Mean nearest-neighbour distance and density of crystals of space group P2_13: calculated values

The mean nearest-neighbour distance and density of 13 crystals of space group P2_13 are given below. These values come from calculations with PBEsol in VASP 6.6.1. One column is not a calculated result. The mean atomic mass follows from the formula of each crystal.

| crystal | mean nearest-neighbour distance (Å) | density (g/cm³) | mean atomic mass (u) |
|---|---|---|---|
| SiO2 | 1.615 | 2.2 | 20.03 |
| NaClO3 | 1.684 | 2.5 | 21.29 |
| NaBrO3 | 1.826 | 3.4 | 30.18 |
| NaIO3 | 1.949 | 4.2 | 39.58 |
| Hg3PIO4 | 1.953 | 8.8 | 91.52 |
| LiMnF3 | 1.965 | 3.5 | 23.77 |
| PbSeO | 2.432 | 8.7 | 100.72 |
| AlCu | 2.466 | 5.6 | 45.26 |
| ZrSeS | 2.589 | 5.2 | 67.42 |
| PdSbTe | 2.696 | 8.5 | 118.59 |
| FePb | 2.715 | 12.1 | 131.52 |
| BaPtPb | 2.877 | 9.6 | 179.87 |
| BaPtBi | 2.892 | 9.5 | 180.46 |

The largest mean nearest-neighbour distance in the table belongs to BaPtBi, at 2.892 Å. The smallest belongs to SiO2, at 1.615 Å. A tendency appears when we sort by the mean atomic mass. As the mean atomic mass becomes higher, the mean nearest-neighbour distance mostly becomes larger. An exception to the trend: NaIO3 has a higher mean atomic mass than LiMnF3 (39.58 u against 23.77 u), but a smaller mean nearest-neighbour distance (1.949 Å against 1.965 Å).